All values in the table were calculated with GFN1-xTB in tblite and give the distance to the site's neighbours and change in volume per atom of 12 point defects in crystals that contain indium.

```
crystal     crystal structure                                                                defect  mean distance to neighbours (Å)  change in volume (%)
GaIn3P4                   R3m                                                                25% Se                             2.60                   5.8
Ga3InN4                  Amm2                     16.7% Pb, −0.5% biaxial strain in the (010) plane                             2.20                   3.5
Al2GaIn3P6               P3m1                                                              16.7% Sn                             2.82                   3.2
In4As3P                  Pmm2                                                              8.33% Te                             2.86                   2.2
InAs                     Imm2     Bi-doped, +3% biaxial strain in the (110) plane, cell of 32 atoms                             2.87                   1.7
In6As5P                  P3m1                                            Se-doped, cell of 48 atoms                             2.68                   0.8
AlInP2                   P3m1                                            Mg-doped, cell of 32 atoms                             2.52                   0.6
GaInP2                 Pmn2_1  Sn-doped, −2.25% biaxial strain in the (001) plane, cell of 32 atoms                             2.55                   0.6
AlIn4P5                   R3m                                            As-doped, cell of 30 atoms                             2.63                   0.2
Al2Ga3InP6               P3m1                                                              11.1% Si                             2.28                   0.1
AlInAsP                   R3m                                                              12.5% Sn                             2.61                  -0.3
InP               zinc blende                                                              12.5% Sn                             2.56                  -0.7
```

The distance to the site's neighbours and the change in volume per atom show no clear relation in this table. Of all entries, Bi-doped InAs has the largest distance to the site's neighbours and Ga3InN4 with 16.7% Pb the smallest distance to the site's neighbours, with 2.87 Å and 2.20 Å.